# Computed distance to the site's neighbours, change in volume per atom and maximum atomic spin moment for point defects in crystals that contain hafnium

We calculated the distance to the site's neighbours, change in volume per atom and maximum atomic spin moment of 7 point defects in crystals that contain hafnium with PBEsol in the unnamed code. The results are collected in the table.

```
crystal    crystal structure                      defect  mean distance to neighbours (Å)  change in volume (%)  max. spin moment of an atom (μB)
HfO2                  P2_1/c                      25% Cd                             2.28                 4.112                             0.391
ZrHfTi2O8               Cmm2  Bi-doped, cell of 48 atoms                             2.19                 1.389                             0.107
HfCoNiSi2              I-4m2  Ga-doped, cell of 25 atoms                             2.32                 0.673                             0.177
HfTi3O8                 C222   V-doped, cell of 36 atoms                             1.94                -0.266                             0.710
HfTiPb2O6               Pmm2  Fe-doped, cell of 40 atoms                             1.94                -0.559                             2.689
HfSiO4              I4_1/amd                     12.5% V                             2.10                -1.400                             0.902
ZrHfTiN3                P3m1   V-doped, cell of 24 atoms                             2.18                -1.902                             0.967
```

As a tendency, the distance to the site's neighbours is smaller for the crystals with a larger maximum atomic spin moment. V-doped ZrHfTiN3 and V-doped HfTi3O8 run against this tendency. The maximum atomic spin moment is 0.967 μB for V-doped ZrHfTiN3 and 0.710 μB for V-doped HfTi3O8, but the distance to the site's neighbours of V-doped ZrHfTiN3, 2.18 Å, is larger than that of V-doped HfTi3O8, 1.94 Å. Crystals that contain titanium, 4 in this table, reach a mean distance to the site's neighbours of 2.06 Å. The remaining crystals have a mean of 2.23 Å.